For 10 crystals of space group R-3c, the table reports band gaps as obtained from calculations with LDA. These calculations were carried out in SIESTA. All calculations start from structures that had been relaxed with PBEsol. The mean atomic mass requires no calculation beyond the formula of each crystal.

| crystal | mean atomic mass (u) | band gap (eV) |
|---|---|---|
| Al2O3 | 20 | 6.1 |
| CdCO3 | 34 | 2.8 |
| Ga2O3 | 37 | 2.6 |
| Cs6Cl4O | 87 | 2.1 |
| In2O3 | 56 | 1.0 |
| Ti2O3 | 29 | 0.0 |
| Mn2O3 | 32 | 0.0 |
| CoCO3 | 24 | 0.0 |
| Fe2O3 | 32 | 0.0 |
| Ni3C | 47 | 0.0 |

The mean atomic mass and the band gap do not appear to be related in any clear way in these data. Moving one element down its group gives the series Al2O3 6.1 eV, Ga2O3 2.6 eV, In2O3 1.0 eV. The band gap goes down with each step.